The table below lists the band gap and effective electron mass of 12 crystals that contain nitrogen, as calculated with PBEsol in FLEUR MaX-R8.1. The geometries were not optimised in this step, having previously been relaxed with r2SCAN. The column of mean atomic mass is obtained from the formula of each crystal rather than from the calculations.

| crystal | structure | mean atomic mass (u) | band gap (eV) | electron mass (mₑ) |
|---|---|---|---|---|
| Sc3AlInN5 | Cmcm | 34.7 | 0.4 | 0.266 |
| Sc4InN5 | Immm | 36.5 | 0.5 | 0.301 |
| Ca3Mg3N4 | C2 | 24.9 | 0.7 | 0.161 |
| ScIn2N3 | Immm | 52.8 | 0.8 | 0.127 |
| ScInN2 | Amm2 | 46.9 | 0.8 | 0.357 |
| LaSc4InN6 | C2/m | 43.1 | 0.8 | 0.432 |
| B2PN | P-4m2 | 16.7 | 1.1 | 0.319 |
| Sc2Al3InN6 | P-3m1 | 30.8 | 1.1 | 0.461 |
| Sc2Al2InN5 | C2/m | 32.9 | 1.4 | 0.463 |
| Sc3Ga2InN6 | C2 | 39.4 | 1.5 | 0.525 |
| MgZrN2 | P3m1 | 35.9 | 2.2 | 0.816 |
| Sc3AlN4 | P-43m | 27.2 | 2.4 | 0.462 |

In general, the band gap increases with the effective electron mass, although the correspondence is not strict. Sc4InN5 departs from this tendency. Its effective electron mass is larger than that of ScIn2N3 (0.301 mₑ against 0.127 mₑ), yet its band gap is smaller (0.5 eV against 0.8 eV). The comparison of LaSc4InN6 with B2PN likewise departs from the trend. Here LaSc4InN6 exhibits the larger effective electron mass (0.432 mₑ versus 0.319 mₑ), yet its band gap of 0.8 eV is smaller than the 1.1 eV found for B2PN. Of the crystals listed, MgZrN2 has the largest effective electron mass, at 0.816 mₑ, and ScIn2N3 the smallest effective electron mass, at 0.127 mₑ.